The following table gives calculated volume per atom, band gap and density for 7 crystals that contain yttrium. The calculations used vdW-DF and were carried out with SIESTA 5.4.2. Unlike the other columns, the mean atomic mass is obtained from the formula alone.

```
crystal,volume per atom (Å³),mean atomic mass (u),band gap (eV),density (g/cm³)
YMg3 (Fm-3m),24.92,40,0.000,2.70
YSc3AlN5 (Cm),12.00,32,0.456,4.44
YScIn2N4 (Fmmm),13.71,52,0.975,6.35
YTaO4 (P-4m2),12.09,56,2.325,7.65
YCuO2 (P6_3/mmc),16.29,46,2.609,4.70
YTaO4 (P2/c),12.97,56,3.998,7.12
YTaO4 (C2/c),12.98,56,4.125,7.12
```

The density ranges from 2.70 g/cm³ for YMg3 to 7.65 g/cm³ for YTaO4 (P-4m2). A higher density goes, for most of the crystals, with a higher mean atomic mass. YSc3AlN5 and YMg3 run against the tendency: with a density of 4.44 g/cm³ against 2.70 g/cm³, YSc3AlN5 has the higher density, whereas its mean atomic mass, 32 u against 40 u, is lower. The atoms of YMg3 take up more room than those of YSc3AlN5 (24.92 Å³ against 12.00 Å³ per atom). This is the reason YMg3 is the less dense of the two, even though its atoms are heavier.